# Comparing band gaps across crystals of space group Imm2

We used VASP with rSCAN to calculate the band gaps of 8 crystals of space group Imm2. The table shows what came out. The structures we used were relaxed beforehand with a different method, PBE. We did not need any calculation for the mean atomic mass, because it comes straight from the formula.

| crystal | band gap (eV) | mean atomic mass (u) |
|---|---|---|
| VNiPt | 0.000 | 101.57 |
| Ga3In2As3N2 | 0.000 | 69.16 |
| AlIn4AsN4 | 0.000 | 61.72 |
| LaYAl2O6 | 4.710 | 37.78 |
| Si2SnC3 | 1.414 | 35.15 |
| NaS2N | 0.598 | 25.28 |
| ScAlGaN3 | 2.091 | 30.61 |
| NaSe2N | 0.180 | 48.73 |

Most of the time, the crystals whose mean atomic mass is higher are the ones whose band gap is smaller. This does not hold for LaYAl2O6 and NaS2N, though: the mean atomic mass of LaYAl2O6 is higher (37.78 u compared with 25.28 u), yet its band gap is larger than that of NaS2N (4.710 eV compared with 0.598 eV). On average, the band gap is 2.267 eV for the 3 crystals that contain aluminium and 0.438 eV for the rest.